**Crystals of space group P6_322: calculated lattice parameter c and volume per atom**

Here you find 6 crystals of space group P6_322 with their lattice parameter c and volume per atom, each calculated with PBE in the unnamed plane-wave code.

| crystal | c (Å) | volume per atom (Å³) |
|---|---|---|
| Al5W | 8.8900 | 15.464 |
| Al5Mo | 8.8857 | 15.473 |
| SiO2 | 8.6285 | 16.203 |
| TaAl5 | 9.0179 | 16.328 |
| NbAl5 | 9.0504 | 16.375 |
| GeO2 | 9.2860 | 18.190 |

As the volume per atom rises, the lattice parameter c tends to rise too. SiO2 does not fit this tendency: its volume per atom is larger than that of Al5W (16.203 Å³ against 15.464 Å³), yet its lattice parameter c is smaller, 8.6285 Å against 8.8900 Å. GeO2 has the largest volume per atom in the table, 18.190 Å³, and Al5W has the smallest, 15.464 Å³.